We ran r2SCAN calculations in VASP for 12 point defects in crystals that contain indium and report their maximum atomic spin moment and defect formation energy in the following table.

| crystal | crystal structure | defect | max. spin moment of an atom (μB) | defect formation energy (eV) |
|---|---|---|---|---|
| InHO2 | Pmn2_1 | F interstitial, cell of 33 atoms | 0.30 | 1.044 |
| Ga2In3Sb2As3 | R3m | In vacancy (next to 1 As and 3 Sb), cell of 29 atoms | 0.12 | 1.979 |
| Ga2In4As3P3 | Cm | P-on-Ga antisite (next to 1 As and 3 P), cell of 36 atoms | 0.00 | 2.632 |
| GaInSeS | – | Ga vacancy, sheet, cell of 35 atoms | 0.03 | 2.719 |
| Ga3In3AsP5 | P3m1 | P vacancy (site 4 of 5), cell of 35 atoms | 0.11 | 2.807 |
| In7As5P2 | R3m | As vacancy (site 2 of 5), cell of 41 atoms | 0.11 | 2.942 |
| Sc3AlIn2N6 | P31m | N interstitial, cell of 37 atoms | 0.32 | 3.359 |
| Al5InN6 | Cm | N vacancy (site 6 of 6), cell of 35 atoms | 0.09 | 5.046 |
| AlInS3 | P6_3/mmc | In vacancy, cell of 29 atoms | 0.34 | 5.505 |
| InAlN2 | P3m1 | Al vacancy, cell of 35 atoms | 0.49 | 8.715 |
| MgIn2O4 | spinel | Mg vacancy, cell of 27 atoms | 0.42 | 9.582 |
| ScInN2 | Cm | Sc vacancy (site 2 of 3), cell of 35 atoms | 0.53 | 10.298 |

In most cases, the crystal with the larger maximum atomic spin moment also has the higher defect formation energy. Against the tendency, the defect formation energy of the F interstitial in InHO2 is lower than that of the N vacancy in Al5InN6 (1.044 eV against 5.046 eV), even though the F interstitial in InHO2 has the larger maximum atomic spin moment (0.30 μB against 0.09 μB).

Comparing the In vacancy in Ga2In3Sb2As3 with the Ga vacancy in GaInSeS gives another case of this kind. The maximum atomic spin moment is larger for the In vacancy in Ga2In3Sb2As3, 0.12 μB against 0.03 μB for the Ga vacancy in GaInSeS, but the defect formation energy of the In vacancy in Ga2In3Sb2As3, at 1.979 eV, is lower than the 2.719 eV found for the Ga vacancy in GaInSeS. Averaged over the 4 crystals that contain gallium, the maximum atomic spin moment is 0.07 μB. For the rest it is 0.33 μB.

For the defect energies, the defects are taken as neutral and the atoms are exchanged with the pure elements.